Here we collect the density and volume per atom of 10 crystals of space group Cmmm that contain tungsten. The values come from calculations with PBEsol, run in GPAW. The mean atomic mass is not a calculated result. It follows from the formula.

| crystal | mean atomic mass (u) | density (g/cm³) | volume per atom (Å³) |
|---|---|---|---|
| VW3Si8 | 68.93 | 8.661 | 13.2 |
| Ta3WSe8 | 113.20 | 8.457 | 22.2 |
| WSO | 77.30 | 9.110 | 14.1 |
| Ta3WO8 | 71.22 | 10.269 | 11.5 |
| Fe2NiW2 | 107.61 | 14.463 | 12.4 |
| Ti3WO8 | 37.95 | 5.927 | 10.6 |
| Ta3WS8 | 81.93 | 7.054 | 19.3 |
| W3MoSi8 | 72.68 | 9.013 | 13.4 |
| TiWO4 | 49.28 | 7.610 | 10.8 |
| TaWSe4 | 113.45 | 8.671 | 21.7 |

Ta3WSe8 has the largest volume per atom in the table, 22.2 Å³. Ti3WO8 has the smallest, 10.6 Å³. There is a trend between the mean atomic mass and the volume per atom. Crystals with a higher mean atomic mass mostly show a larger volume per atom. Fe2NiW2 and WSO break the pattern. The mean atomic mass is 107.61 u for Fe2NiW2 and 77.30 u for WSO. The volume per atom is 12.4 Å³ for Fe2NiW2 and 14.1 Å³ for WSO, so that of Fe2NiW2 is smaller.